Calculated density of states near the Fermi level, volume per atom, formation energy and density for 13 crystals of three elements are given in the table. The calculations used TPSS as implemented in VASP.

| crystal | structure | DOS within 0.2 eV of the Fermi level (states/eV per atom) | volume per atom (Å³) | formation energy (eV/atom) | density (g/cm³) |
|---|---|---|---|---|---|
| VBeFe2 | Heusler | 0.79 | 10.144 | −0.240 | 7.02 |
| TiTaC2 | P4/mmm | 0.30 | 10.708 | −0.911 | 9.80 |
| HfMoN2 | P-3m1 | 0.27 | 10.949 | −0.919 | 11.47 |
| TiMoN | P3m1 | 0.42 | 12.213 | −0.856 | 7.15 |
| InWO4 | Cmmm | 0.20 | 12.402 | −1.766 | 8.09 |
| TiMoC | P3m1 | 0.57 | 12.521 | −0.518 | 6.89 |
| TaAlN | P4/nmm | 0.36 | 13.126 | −0.594 | 9.36 |
| Ti3VSi4 | Pmmm | 0.62 | 13.838 | −0.530 | 4.60 |
| Ti3MoSi4 | Pmmm | 0.60 | 14.222 | −0.486 | 5.14 |
| ZrHfB2 | P4/mmm | 0.57 | 14.317 | −0.429 | 8.45 |
| TaIrSi2 | Pmc2_1 | 0.32 | 14.506 | −0.327 | 12.29 |
| TiAl2Mo | Pmmm | 0.55 | 15.447 | −0.310 | 5.32 |
| Sr3GaO | Pm-3m | 0.98 | 27.207 | −1.261 | 4.25 |

InWO4 shows the lowest density of states near the Fermi level (0.20 states/eV per atom), and Sr3GaO the highest (0.98 states/eV per atom). There is a general tendency for the density of states near the Fermi level to be lower in crystals whose density is higher, with some departures. This does not hold for TaIrSi2 and InWO4. Although the density of TaIrSi2 is higher (12.29 g/cm³ compared with 8.09 g/cm³), its density of states near the Fermi level is higher (0.32 states/eV per atom compared with 0.20 states/eV per atom). The same departure from the tendency appears for VBeFe2 and Ti3MoSi4. Although VBeFe2 has the higher density of the two (7.02 g/cm³ versus 5.14 g/cm³), its density of states near the Fermi level is higher: 0.79 states/eV per atom against 0.60 states/eV per atom. With densities of 7.02 g/cm³ and 7.15 g/cm³, VBeFe2 and TiMoN hardly differ in this respect, whereas their densities of states near the Fermi level of 0.79 states/eV per atom and 0.42 states/eV per atom do.